Listed below are 7 films that contain oxygen with their ionisation energy, electron affinity and minimum direct gap, all calculated with PBEsol+D3(BJ) in SIESTA 5.4.2. Relaxation of the structures had been done with PBEsol ahead of these runs.

```
crystal       crystal structure    film  ionisation energy (eV)  electron affinity (eV)  minimum direct gap (eV)
SiO2(110)                C222_1   4.4 Å                    8.41                   2.756                    5.659
SiGeO4(110)              I4_1md   6.5 Å                    8.37                   5.458                    2.911
ZnSnO3(0001)                R-3   4.7 Å                    6.64                   3.860                    2.781
Ga2O3(100)                 C2/m  17.9 Å                    7.05                   4.927                    2.135
GeO2(110)                rutile   6.3 Å                    8.01                   6.236                    1.774
Mg3ZnO4(010)               C2/m   6.0 Å                    4.53                   2.944                    1.589
SnO2(100)                  I4/m   5.3 Å                    6.81                   6.542                    0.523
```

Ionisation energy and minimum direct gap tend to rise together here: where the ionisation energy is higher, the minimum direct gap is usually larger too. For GeO2(110) (ionisation energy 8.01 eV, minimum direct gap 1.774 eV) and ZnSnO3(0001) (ionisation energy 6.64 eV, minimum direct gap 2.781 eV), the tendency fails: the higher ionisation energy belongs to GeO2(110), yet its minimum direct gap is smaller. Values of minimum direct gap range from 0.523 eV for SnO2(100) up to 5.659 eV for SiO2(110).